## Table of calculated lattice parameter b, heat capacity at 300 K and lattice parameter c for crystals of space group Cmc2_1

The lattice parameter b, heat capacity at 300 K and lattice parameter c reported here for 8 crystals of space group Cmc2_1 are calculated values. They were obtained with UPET, using PET-OMAD-S.

| crystal | b (Å) | isobaric heat capacity at 300 K (J/(K·mol of atoms)) | c (Å) |
|---|---|---|---|
| Al3As2N | 6.359 | 20 | 5.95 |
| Si2As2O | 6.280 | 20 | 6.02 |
| Al3P2N | 6.201 | 19 | 5.81 |
| Si2P2O | 6.230 | 19 | 5.83 |
| Cu2SiO3 | 5.222 | 18 | 5.02 |
| Al2O3 | 5.553 | 16 | 4.94 |
| Si2N2O | 5.523 | 14 | 4.87 |
| AlB2N3 | 4.744 | 11 | 4.38 |

Along the series Si2N2O 14 J/(K·mol of atoms), Si2P2O 19 J/(K·mol of atoms), Si2As2O 20 J/(K·mol of atoms), in which one element is replaced by the one below it in the same group, the heat capacity at 300 K increases at each step. Where the lattice parameter c is larger, the heat capacity at 300 K is mostly higher too.